### Films with (100) faces that contain silicon, computed work function, density of states near the Fermi level, mean nearest-neighbour distance and surface energy

For 11 films with (100) faces that contain silicon, the work function, density of states near the Fermi level, mean nearest-neighbour distance and surface energy were calculated with PBEsol using the unnamed plane-wave code. The results are collected in the following table.

| crystal | crystal structure | film | work function (eV) | DOS within 0.2 eV of the Fermi level (states/eV per atom) | mean nearest-neighbour distance (Å) | surface energy (J/m²) |
|---|---|---|---|---|---|---|
| CoPtSi2(100) | Pmn2_1 | 10.3 Å | 4.815 | 0.4 | 2.275 | 2.19 |
| Hf2TaSi2(100) | P4/mbm | 16.9 Å | 4.046 | 0.6 | 2.563 | 2.88 |
| Ni2SiGe(100) | P2_1 | 4.6 Å | 4.651 | 0.4 | 2.328 | 0.89 |
| VReSi4(100) | C2/m | 15.3 Å | 4.492 | 0.4 | 2.511 | 2.69 |
| NiSi(100) | Pmmn | 17.7 Å | 4.867 | 0.3 | 2.312 | 1.78 |
| CoRuSi2(100) | P2_1 | 9.1 Å | 4.479 | 0.5 | 2.298 | 2.69 |
| CoAuSi2(100) | Pmn2_1 | 5.2 Å | 4.648 | 0.5 | 2.259 | 1.58 |
| HfTiSi2(100) | Pmn2_1 | 5.5 Å | 4.006 | 0.5 | 2.476 | 2.13 |
| ZrTiSi2(100) | P2_1/m | 15.4 Å | 3.601 | 0.5 | 2.541 | 2.03 |
| ZrSi(100) | Pnma | 10.4 Å | 2.731 | 0.5 | 2.559 | 2.58 |
| CoNiSiGe(100) | P2_1 | 4.5 Å | 4.761 | 0.7 | 2.254 | 1.60 |

There is a general tendency for the work function to be smaller in crystals whose mean nearest-neighbour distance is larger. Comparing NiSi(100) with CoAuSi2(100) gives a counterexample. The mean nearest-neighbour distance is larger for NiSi(100) (2.312 Å against 2.259 Å), while the work function is larger (4.867 eV against 4.648 eV). The comparison of Hf2TaSi2(100) with ZrTiSi2(100) gives one more exception. Hf2TaSi2(100) has the larger mean nearest-neighbour distance (2.563 Å, against 2.541 Å for ZrTiSi2(100)), while its work function of 4.046 eV is nonetheless larger than the 3.601 eV found for ZrTiSi2(100). The mean nearest-neighbour distance ranges from 2.254 Å for CoNiSiGe(100) to 2.563 Å for Hf2TaSi2(100). Hf2TaSi2(100) and ZrSi(100) have nearly the same mean nearest-neighbour distance (2.563 Å and 2.559 Å) but clearly different values of the work function (4.046 eV and 2.731 eV).